# Calculated band gaps for crystals of space group R-3m

The band gaps shown for these 8 crystals of space group R-3m come from DD-r2SCANH calculations run in VASP 6.6.1. The crystal structures were relaxed with HSE06 beforehand. Mean atomic masses come from the chemical formulas, not from the calculations.

| crystal | mean atomic mass (u) | band gap (eV) |
|---|---|---|
| LiN3 | 12.2 | 7.0 |
| KN3 | 20.3 | 7.8 |
| NaN3 | 16.3 | 7.9 |
| AlAgO2 | 41.7 | 3.2 |
| CaZnO2 | 34.4 | 5.0 |
| SrZnO2 | 46.2 | 5.1 |
| Sn2SeS3 | 68.8 | 1.9 |
| AlAgSe2 | 73.2 | 2.0 |

In most cases, a crystal with a larger band gap has a lower mean atomic mass. KN3 has a larger band gap than LiN3 (7.8 eV against 7.0 eV). Its mean atomic mass, at 20.3 u, is nevertheless higher than the 12.2 u of LiN3. A mean band gap of 7.6 eV holds for the 3 crystals that contain nitrogen, and one of 3.4 eV for the others.